## Computed volume per atom and density of crystals that contain mercury

The calculations covered 12 crystals that contain mercury. They were done in VASP with PBEsol. The table records the volume per atom and density for each.

| crystal | volume per atom (Å³) | density (g/cm³) |
|---|---|---|
| Ag2HgSnTe4 (Fmm2) | 32.901 | 6.60 |
| Hg4Se3S (Pm) | 28.129 | 7.91 |
| Zn3Hg2Te3S2 (Cm) | 26.940 | 6.44 |
| Hg4Sb (R-3m) | 24.273 | 12.64 |
| MgZn2Hg3S6 (P3m1) | 22.815 | 5.76 |
| Ga2HgS4 (I-42m) | 21.948 | 5.06 |
| Zn3HgSeS3 (P3m1) | 21.489 | 5.52 |
| Be3HgTe2S2 (P3m1) | 20.941 | 5.42 |
| Sr2HgN2 (I4/mmm) | 19.882 | 6.75 |
| Be3Hg2SeS4 (R3m) | 18.697 | 5.64 |
| NiHg3 (Cu3Au type) | 18.142 | 15.11 |
| TiVHg (I4mm) | 16.474 | 10.06 |

Density and volume per atom showed no clear relation in this table. We used one relation. Density equals mean atomic mass over volume per atom. Mass was in u, volume in Å³. Multiplying by 1.6605 converted the result to g/cm³. Of all the crystals, Ag2HgSnTe4 reached the largest volume per atom: 32.901 Å³. TiVHg had the smallest volume per atom: 16.474 Å³.